Calculated Fermi velocity, density and lattice parameter c for crystals of the CdI2 type

The values in the table are computed ones: the Fermi velocity, density and lattice parameter c of 10 crystals of the CdI2 type, from PBE runs in VASP 6.6.1.

\begin{tabular}{lrrr}
\hline
crystal & mean Fermi velocity (×10⁵ m/s) & density (g/cm³) & c (Å) \\
\hline
Ti2Co & 2.62 & 5.8 & 6.11 \\
NbCo2 & 2.98 & 8.5 & 6.48 \\
CoIr2 & 4.41 & 18.2 & 6.43 \\
Nb2W & 4.75 & 11.8 & 2.83 \\
RhRu2 & 5.18 & 12.2 & 6.62 \\
Nb2Si & 5.46 & 6.6 & 5.38 \\
NbW2 & 7.79 & 15.3 & 2.78 \\
LiCu2 & 9.32 & 6.0 & 6.42 \\
InCu2 & 10.12 & 8.2 & 6.31 \\
LiAu2 & 11.77 & 13.4 & 6.87 \\
\hline
\end{tabular}

In this table the density and the lattice parameter c show no clear relation to each other. The density spans the range from 5.8 g/cm³ for Ti2Co to 18.2 g/cm³ for CoIr2.